**Table of bulk modulus and volume per atom for crystals of space group Pmm2 that contain antimony**

All 10 crystals of space group Pmm2 that contain antimony in the table were run through VASP with PBE to obtain their bulk modulus and volume per atom.

\begin{tabular}{lrr}
\hline
crystal & bulk modulus (GPa) & volume per atom (Å³) \\
\hline
Ca3SbAs & 28 & 36.68 \\
AlGaBiSb & 42 & 31.76 \\
AlGaIn2Sb4 & 41 & 33.24 \\
Al2SbAs & 57 & 26.74 \\
Ga3InSb4 & 42 & 31.63 \\
TaNb3Sb4 & 128 & 21.43 \\
Al3InSbAsP2 & 63 & 25.01 \\
Al2GaInSb4 & 45 & 31.60 \\
GaInSbP & 50 & 28.11 \\
In4SbAsP2 & 49 & 29.57 \\
\hline
\end{tabular}

Set side by side, volume per atom and bulk modulus mostly run against each other, a larger volume per atom going with a lower bulk modulus. The largest volume per atom in the table belongs to Ca3SbAs (36.68 Å³), the smallest volume per atom to TaNb3Sb4 (21.43 Å³).